### Results for crystals of space group Amm2 that contain tellurium: formation energy, density, band gap and mean nearest-neighbour distance

For 13 crystals of space group Amm2 that contain tellurium, the formation energy, density, band gap and mean nearest-neighbour distance were calculated with r2SCAN using VASP, and the results are collected in the table below.

```
crystal        formation energy (eV/atom)  density (g/cm³)  band gap (eV)  mean nearest-neighbour distance (Å)
CdAu2GeTe4                         -0.110            7.117           0.00                               2.6989
ScZr5VTe2                          -0.503            6.847           0.00                               2.8444
Li6SbPTe8                          -0.556            4.275           0.00                               2.7008
Cd3HgTeSeS2                        -0.558            5.830           0.24                               2.6112
Cd4Te3Se                           -0.596            5.629           0.83                               2.7520
Sc5ZrVTe2                          -0.625            5.062           0.00                               2.8625
Na6SbPTe8                          -0.637            4.294           0.00                               2.8404
ScZr5GaTe2                         -0.741            6.981           0.00                               2.8509
K6SbPTe8                           -0.789            3.783           0.55                               2.9331
Rb6SbPTe8                          -0.793            4.054           0.65                               2.9751
CsK3Ti2Ag4Te8                      -0.839            4.843           1.07                               2.9260
Cs3KTi2Ag4Te8                      -0.872            5.110           1.14                               2.9525
Li4TeSeO8                          -1.552            3.769           3.29                               1.8032
```

- On the whole, the band gap is smaller where the formation energy is higher.
- Cd3HgTeSeS2 and ScZr5GaTe2 go against this tendency. The formation energy is higher for Cd3HgTeSeS2 (-0.558 eV/atom) than for ScZr5GaTe2 (-0.741 eV/atom), whereas the band gap of Cd3HgTeSeS2, 0.24 eV, is larger than that of ScZr5GaTe2, 0.00 eV.
- At the top of the range for formation energy is CdAu2GeTe4, with -0.110 eV/atom. At the bottom is Li4TeSeO8, with -1.552 eV/atom.
- The formation energy decreases steadily along the series Li6SbPTe8 -0.556 eV/atom, Na6SbPTe8 -0.637 eV/atom, K6SbPTe8 -0.789 eV/atom, Rb6SbPTe8 -0.793 eV/atom, in which a single element is replaced by the next one down its group.